### Data set: effective hole mass, effective electron mass and band gap of crystals of space group P3m1 that contain chlorine

For 7 crystals of space group P3m1 that contain chlorine, we report the effective hole mass, effective electron mass and band gap as obtained from calculations with LDA, run in SIESTA 5.4.2.

| crystal | hole mass (mₑ) | electron mass (mₑ) | band gap (eV) |
|---|---|---|---|
| Ag2ICl | 0.47 | 0.206 | 0.8 |
| CuAgCl2 | 0.87 | 0.220 | 0.6 |
| Cu5AuCl6 | 1.17 | 0.257 | 0.4 |
| Cu5AgCl6 | 1.15 | 0.277 | 0.7 |
| Mg2BrCl3 | 0.81 | 0.331 | 4.6 |
| Li3Ag3BrCl5 | 0.83 | 0.340 | 1.5 |
| Li4I3Cl | 0.80 | 0.361 | 4.2 |

Looking at the effective hole mass and the band gap side by side, one tends to fall as the other rises: a larger effective hole mass mostly comes with a smaller band gap. Set against Ag2ICl, Mg2BrCl3 breaks the pattern: with 0.81 mₑ its effective hole mass is larger than the 0.47 mₑ of Ag2ICl, but with 4.6 eV its band gap is larger than the 0.8 eV of Ag2ICl. The 3 crystals that contain copper have a mean band gap of 0.6 eV, compared with 2.8 eV for the rest. Among the crystals listed, the largest band gap belongs to Mg2BrCl3 (4.6 eV) and the smallest band gap to Cu5AuCl6 (0.4 eV).